Computed values of volume per atom, band gap and density for crystals of space group R-3m

The volume per atom, band gap and density of 8 crystals of space group R-3m were obtained from r2SCAN+D3(BJ) calculations run in GPAW, and the results are tabulated here. The mean atomic mass was obtained from the formula of each crystal, not from the calculations.

| crystal | volume per atom (Å³) | band gap (eV) | mean atomic mass (u) | density (g/cm³) |
|---|---|---|---|---|
| CdI2 | 36.3 | 2.5 | 122.1 | 5.578 |
| CuO2 | 9.7 | 0.0 | 31.8 | 5.450 |
| Mo2N | 11.8 | 0.0 | 68.6 | 9.630 |
| Li3Ga2 | 14.6 | 0.0 | 32.1 | 3.642 |
| GeSe2 | 23.2 | 0.0 | 76.9 | 5.494 |
| CdCl2 | 24.6 | 4.1 | 61.1 | 4.133 |
| SiP | 20.3 | 0.7 | 29.5 | 2.415 |
| CdBr2 | 29.0 | 3.4 | 90.7 | 5.194 |

The band gap decreased at every step down the group in the series CdCl2 4.1 eV, CdBr2 3.4 eV, CdI2 2.5 eV. The volume per atom tended to follow the band gap. Crystals whose band gap was larger generally showed a larger volume per atom. One counterexample was CdCl2, whose band gap of 4.1 eV was larger than that of CdI2, at 2.5 eV. Its volume per atom, 24.6 Å³, was nevertheless smaller than the 36.3 Å³ found for CdI2. A mean band gap of 3.3 eV was found for the 3 crystals that contain cadmium, compared with 0.1 eV for the remaining ones.